**Calculated defect formation energy and maximum gap near the Fermi level for point defects in crystals that contain germanium**

Listed below are the defect formation energy and maximum gap near the Fermi level of 15 point defects in crystals that contain germanium. All values were calculated with PBEsol using Quantum ESPRESSO 7.5.

```json
[
  {"crystal": "SiGe5", "crystal structure": "P3m1", "defect": "Si-on-Ge antisite (site 2 of 5), cell of 24 atoms", "defect formation energy (eV)": -0.09, "max. gap near the Fermi level (eV)": 0.3},
  {"crystal": "Ge3Sn3N8", "crystal structure": "Imm2", "defect": "Ge-on-Sn antisite (4-fold site), cell of 28 atoms", "defect formation energy (eV)": -0.28, "max. gap near the Fermi level (eV)": 0.4},
  {"crystal": "Si3GeSn2N8", "crystal structure": "Pm", "defect": "Si vacancy (site 3 of 3), cell of 27 atoms", "defect formation energy (eV)": 9.82, "max. gap near the Fermi level (eV)": 0.8},
  {"crystal": "SiGeSn2O8", "crystal structure": "Pm", "defect": "O vacancy (site 2 of 8), cell of 47 atoms", "defect formation energy (eV)": 4.63, "max. gap near the Fermi level (eV)": 1.0},
  {"crystal": "SiGe5N8", "crystal structure": "Pm", "defect": "N vacancy (site 6 of 8), cell of 27 atoms", "defect formation energy (eV)": 2.61, "max. gap near the Fermi level (eV)": 1.1},
  {"crystal": "Zn4SiGeO8", "crystal structure": "I-4", "defect": "Cu interstitial, cell of 29 atoms", "defect formation energy (eV)": 3.48, "max. gap near the Fermi level (eV)": 1.3},
  {"crystal": "Zn3SiGe2N6", "crystal structure": "C2/m", "defect": "Zn vacancy (site 1 of 2), cell of 35 atoms", "defect formation energy (eV)": 2.10, "max. gap near the Fermi level (eV)": 1.5},
  {"crystal": "SiGeSnN4", "crystal structure": "Cc", "defect": "Li interstitial, cell of 29 atoms", "defect formation energy (eV)": 1.71, "max. gap near the Fermi level (eV)": 1.5},
  {"crystal": "MgGa2GeN4", "crystal structure": "Pmm2", "defect": "Mg-on-Ge antisite, cell of 32 atoms", "defect formation energy (eV)": 1.82, "max. gap near the Fermi level (eV)": 1.8},
  {"crystal": "MgZnGe2O6", "crystal structure": "R3", "defect": "Mg interstitial, cell of 41 atoms", "defect formation energy (eV)": 1.95, "max. gap near the Fermi level (eV)": 2.5},
  {"crystal": "Hf4Ti2SiGeO16", "crystal structure": "P-4m2", "defect": "O vacancy (site 2 of 4), cell of 23 atoms", "defect formation energy (eV)": 6.24, "max. gap near the Fermi level (eV)": 2.8},
  {"crystal": "Mg2SiGeO6", "crystal structure": "R3", "defect": "O vacancy (site 2 of 2), cell of 39 atoms", "defect formation energy (eV)": 5.97, "max. gap near the Fermi level (eV)": 2.9},
  {"crystal": "MgGeO3", "crystal structure": "R32", "defect": "O interstitial, cell of 41 atoms", "defect formation energy (eV)": 2.11, "max. gap near the Fermi level (eV)": 3.0},
  {"crystal": "SiGeO4", "crystal structure": "I-4", "defect": "Ge vacancy, cell of 29 atoms", "defect formation energy (eV)": 9.24, "max. gap near the Fermi level (eV)": 3.3},
  {"crystal": "ZrHfGe2O8", "crystal structure": "I-4", "defect": "Hf-on-Ge antisite (site 2 of 2), cell of 24 atoms", "defect formation energy (eV)": -4.92, "max. gap near the Fermi level (eV)": 4.2}
]
```

The largest maximum gap near the Fermi level in the table is found for the Hf-on-Ge antisite in ZrHfGe2O8 (4.2 eV), the smallest for the Si-on-Ge antisite in SiGe5 (0.3 eV). No clear relation between the maximum gap near the Fermi level and the defect formation energy is seen in this table. For the 8 crystals that contain oxygen, the maximum gap near the Fermi level averages 2.6 eV. The remaining crystals average 1.1 eV. The defects are neutral, and their energies refer to atoms exchanged with the pure elements.